For 7 films that contain magnesium, the electron affinity, band gap and mean nearest-neighbour distance were calculated with PBEsol using VASP, and the results are collected in the following table.

```
crystal          crystal structure    film  electron affinity (eV)  band gap (eV)  mean nearest-neighbour distance (Å)
MgSe(001)                rock salt  16.3 Å                    3.43           1.85                                2.682
Mg3ZnS4(11-20)                R-3m   9.1 Å                    3.83           1.27                                2.422
Mg2CdO3(100)                  C2/m   6.6 Å                    3.15           1.62                                2.121
Mg4ZnO5(010)                  Immm   6.3 Å                    2.27           2.68                                2.096
MgHgO2(11-20)                 P3m1  10.1 Å                    5.98           0.52                                1.992
MgAlInO4(11-20)                R3m   8.2 Å                    3.87           1.90                                1.914
CaMgC2N4(010)                 C2/m   8.6 Å                    1.60           3.07                                1.487
```

As a rule, though not without exceptions, the crystals whose band gap is larger are those whose electron affinity is smaller. The comparison of MgAlInO4(11-20) with Mg2CdO3(100) runs against this pattern. Although MgAlInO4(11-20) has a larger band gap (1.90 eV versus 1.62 eV), its electron affinity of 3.87 eV is larger than that of Mg2CdO3(100) (3.15 eV).